## Computed work function and surface energy of films with (010) faces

We calculated the work function and surface energy of 9 films with (010) faces with LDA, using GPAW 26.7.0, and collected the results in the table below.

| crystal | crystal structure | film | work function (eV) | surface energy (J/m²) |
|---|---|---|---|---|
| TaNbN2(010) | Imm2 | 5.7 Å | 4.89 | 3.725 |
| MgZnO2(010) | Cmmm | 7.7 Å | 5.25 | 3.449 |
| WMo2(010) | Cmmm | 13.2 Å | 4.96 | 3.425 |
| TiCoNi2Si2(010) | Pmc2_1 | 6.8 Å | 4.30 | 2.612 |
| CuW(010) | Cmme | 8.2 Å | 4.82 | 2.595 |
| Al2CoCu(010) | Cmmm | 14.0 Å | 4.75 | 2.224 |
| WSiGe(010) | Cmmm | 11.9 Å | 4.59 | 2.178 |
| Pt3Se4S2(010) | Cm | 5.6 Å | 5.65 | 1.174 |
| VRuO4(010) | Cmmm | 6.6 Å | 6.40 | 0.872 |

Within this set of crystals, the work function showed no clear dependence on the surface energy. The calculations placed TaNbN2(010) at the top of the range in surface energy, with 3.725 J/m², and VRuO4(010) at the bottom, with 0.872 J/m².